### Point defects in crystals that contain silicon: computed maximum shift of a host atom and defect formation energy

For 13 point defects in crystals that contain silicon, the maximum shift of a host atom and defect formation energy were calculated with MACE-MPA-0 using MACE. The values are given below.

```
crystal	crystal structure	defect	max. shift of a host atom (Å)	defect formation energy (eV)
Ta6AlSiC4	P-6m2	Al interstitial, cell of 49 atoms	0.889	1.33
Si3SnO8	Cmmm	O vacancy (next to 1 O, 2 Si and 1 Sn), cell of 23 atoms	0.836	4.04
NiSi2	fluorite	Si interstitial, cell of 25 atoms	0.426	4.44
Si9Ge3N16	P1	N vacancy (site 6 of 16), cell of 27 atoms	0.341	3.53
Ba4Mg2In2Si3Ge	Fmm2	In vacancy, cell of 23 atoms	0.259	1.35
SiGeSn	P3m1	Sn-on-Si antisite (next to 4 Sn), cell of 24 atoms	0.232	0.12
YTaSi2O8	I-4m2	Ta-on-Si antisite (site 2 of 2), cell of 36 atoms	0.179	0.81
Co2PdPtSi4	Pm	Pt-on-Co antisite (next to 2 Co, 2 Pd and 6 Si), cell of 32 atoms	0.143	-0.21
SiGe3	P6_3mc	Ge interstitial, cell of 33 atoms	0.140	2.50
ZnCo3Si5	P3m1	Si-on-Zn antisite, cell of 36 atoms	0.107	-1.08
HfTiSi4	Amm2	Ti-on-Hf antisite, cell of 30 atoms	0.068	0.16
CoNiSi4	P4/mmm	Co-on-Ni antisite, cell of 24 atoms	0.033	-0.36
HfCoNiSi2	I-4m2	Ni-on-Co antisite, cell of 25 atoms	0.016	-0.11
```

Maximum shift of a host atom and defect formation energy follow each other loosely: the crystals with a larger maximum shift of a host atom are mostly those with a higher defect formation energy. An exception is found for the Al interstitial in Ta6AlSiC4 and the N vacancy in Si9Ge3N16: the Al interstitial in Ta6AlSiC4 has the larger maximum shift of a host atom of the two (0.889 Å against 0.341 Å), yet its defect formation energy is lower (1.33 eV against 3.53 eV). A further exception is found for the Sn-on-Si antisite in SiGeSn and the Ge interstitial in SiGe3: the Sn-on-Si antisite in SiGeSn has the larger maximum shift of a host atom of the two (0.232 Å against 0.140 Å), yet its defect formation energy is lower (0.12 eV against 2.50 eV). When only the 4 crystals that contain cobalt are considered, the mean maximum shift of a host atom is 0.075 Å. The rest average 0.374 Å. Of all entries, the Al interstitial in Ta6AlSiC4 has the largest maximum shift of a host atom, at 0.889 Å, while the Ni-on-Co antisite in HfCoNiSi2 has the smallest maximum shift of a host atom, at 0.016 Å. The defects are neutral, and their energies refer to atoms exchanged with the pure elements.